Calculations with GPAW at the PBEsol level have now been completed for 10 films with (10-10) faces, and the table gives their work function and density of states near the Fermi level.

```
crystal          crystal structure                     film  work function (eV)  DOS within 0.2 eV of the Fermi level (states/eV per atom)
Zr(10-10)                      hcp                    8.3 Å               4.467                                                      1.678
CuRu(10-10)                   R-3m                    3.8 Å               4.718                                                      1.520
Ba4NaMg7(10-10)                  –  11 Å, Na at the surface               2.447                                                      1.016
PtPb(10-10)              NiAs type                    7.5 Å               4.048                                                      0.642
Zr2CN(10-10)                  R-3m                    5.7 Å               3.766                                                      0.604
Hf2TiN3(10-10)               P-3m1                    8.1 Å               4.076                                                      0.464
Cu(10-10)                      hcp                    6.6 Å               4.737                                                      0.374
HfWN2(10-10)                 P-3m1                    7.6 Å               3.580                                                      0.286
RhB(10-10)               NiAs type                   11.6 Å               4.474                                                      0.196
GeSn(10-10)                  P-3m1          7.4 Å, H-capped               4.246                                                      0.058
```

Ranked by density of states near the Fermi level, Zr(10-10) stands at the top with 1.678 states/eV per atom and GeSn(10-10) at the bottom with 0.058 states/eV per atom. As far as this table goes, knowing the density of states near the Fermi level says little about the work function.